### Volume per atom, transverse speed of sound, Poisson's ratio and longitudinal speed of sound: crystals of space group I4mm

Each of the 8 crystals of space group I4mm in this table has its volume per atom, transverse speed of sound, Poisson's ratio and longitudinal speed of sound given, calculated with SevenNet-l3i5 in SevenNet.

```
crystal      volume per atom (Å³)  transverse speed of sound (km/s)  Poisson's ratio  longitudinal speed of sound (km/s)
Ba3SrCl4F4                 23.401                             1.934             0.32                                3.75
VWGe                       14.636                             1.927             0.38                                4.45
Zr4Ti4Ag3Au                19.397                             2.026             0.37                                4.50
CoNiCu                     11.137                             2.960             0.32                                5.77
HfTaNbC3                   11.758                             3.779             0.25                                6.58
CaLaAlO4                   12.325                             3.776             0.29                                6.98
Nb2VCN2                    10.538                             3.989             0.31                                7.57
Zr2NbCN2                   12.138                             4.138             0.29                                7.64
```

The Poisson's ratio ranges from 0.25 for HfTaNbC3 up to 0.38 for VWGe. Crystals with a higher transverse speed of sound mostly have a lower Poisson's ratio. Compare Nb2VCN2 and CaLaAlO4. The transverse speed of sound of Nb2VCN2 is higher, 3.989 km/s against 3.776 km/s, but its Poisson's ratio is higher: 0.31 against 0.29. If we group by whether the crystals contain niobium, the 3 that do average 0.28 in Poisson's ratio, and the others 0.34.